## Table of densities for crystals of three elements

Calculations with r2SCAN in GPAW yield the densities of 7 crystals of three elements, which the table collects. Unlike the other columns, the mean atomic mass is taken from the formula, not from the calculations.

```
crystal,structure,density (g/cm³),mean atomic mass (u)
Ti3NbAl12,Im-3m,3.74,35
Cu2SnO4,I-42m,5.98,44
NaAgSe,I4/mmm,3.69,70
Al3GaSb4,Amm2,4.53,80
Nb6AlGa,Pm-3,7.86,82
Pt4Si3Ge,P2_1,12.52,117
Hg3PbSe4,P-43m,7.26,141
```

The mean atomic mass and the density mostly rise together: crystals with a higher mean atomic mass usually show a higher density. The tendency does not hold for NaAgSe and Ti3NbAl12. Although NaAgSe has a higher mean atomic mass (70 u, compared with 35 u), its density is lower: 3.69 g/cm³ against 3.74 g/cm³. With 12.52 g/cm³, Pt4Si3Ge has the highest density of all, while the density of NaAgSe, 3.69 g/cm³, is the lowest in the table.